## Table of net spin moment per atom, volume per atom and density: crystals of two elements

This memo covers 13 crystals of two elements. Their net spin moment per atom, volume per atom and density were calculated with GPAW using PBEsol, and the results are tabulated below.

| crystal | net moment per atom (μB) | volume per atom (Å³) | density (g/cm³) |
|---|---|---|---|
| FeW (CsCl type) | 0.880 | 13.3 | 15.006 |
| NiRh (R-3m) | 0.493 | 12.3 | 10.932 |
| AlCo3 (Fm-3m) | 0.991 | 11.1 | 7.654 |
| CrP (zinc blende) | 1.123 | 17.8 | 3.868 |
| FeCo (P3m1) | 1.800 | 10.7 | 8.878 |
| CoSi2 (P6/mmm) | 0.140 | 12.2 | 5.223 |
| MoTe2 (Pa-3) | 0.665 | 24.5 | 7.943 |
| CoO (R-3m) | 0.000 | 8.8 | 7.082 |
| CoAg (NiAs type) | 0.884 | 13.8 | 10.029 |
| V3S4 (C2/m) | 0.263 | 14.8 | 4.513 |
| Co2Pd (I4/mcm) | 1.357 | 13.2 | 9.387 |
| Fe3Si (Cu3Au type) | 1.516 | 11.1 | 7.330 |
| Mn2Te3 (R-3c) | 0.000 | 21.6 | 7.581 |

AlCo3 and Mn2Te3 have nearly the same density (7.654 g/cm³ and 7.581 g/cm³) but clearly different net spin moments per atom (0.991 μB and 0.000 μB). No clear trend links density with net spin moment per atom across these crystals. Splitting the table, the 3 crystals that contain iron give a mean net spin moment per atom of 1.399 μB and the others 0.592 μB.